For 11 crystals that contain tellurium we calculated the bulk modulus and volume per atom with PET-OMAD-S+D3(BJ) in UPET 0.3.1, and the table collects those values. The mean atomic mass isn't something we calculated. It follows directly from the formula.

| crystal | structure | bulk modulus (GPa) | mean atomic mass (u) | volume per atom (Å³) |
|---|---|---|---|---|
| Mg3ZnCd4Te8 | I-4m2 | 43 | 100.55 | 31.8 |
| ZnCd3HgTe5 | Cm | 47 | 124.12 | 31.7 |
| Cd3Te2S | P3m1 | 50 | 104.08 | 29.8 |
| Bi2TeSeS | R3m | 47 | 131.32 | 27.3 |
| Bi2Sb2Te2Se3S | Cm | 46 | 118.57 | 26.8 |
| Al2Ga2Te2SeS | P3m1 | 36 | 69.96 | 25.1 |
| Zn4CdTe2Se3 | R3m | 57 | 86.60 | 24.7 |
| MoTeSe | Pm | 68 | 100.84 | 21.0 |
| Mo4Te5S3 | Pm | 67 | 93.17 | 20.7 |
| W4TeS7 | P3m1 | 80 | 90.62 | 17.3 |
| GaBiTeO6 | P312 | 142 | 55.81 | 12.9 |

For bulk modulus, the two ends are GaBiTeO6 at 142 GPa and Al2Ga2Te2SeS at 36 GPa. There's a tendency here in the other direction. Where the volume per atom is larger, the bulk modulus is usually lower. Against the trend, ZnCd3HgTe5 has a larger volume per atom than Al2Ga2Te2SeS, 31.7 Å³ against 25.1 Å³, and a bulk modulus that is higher, 47 GPa against 36 GPa.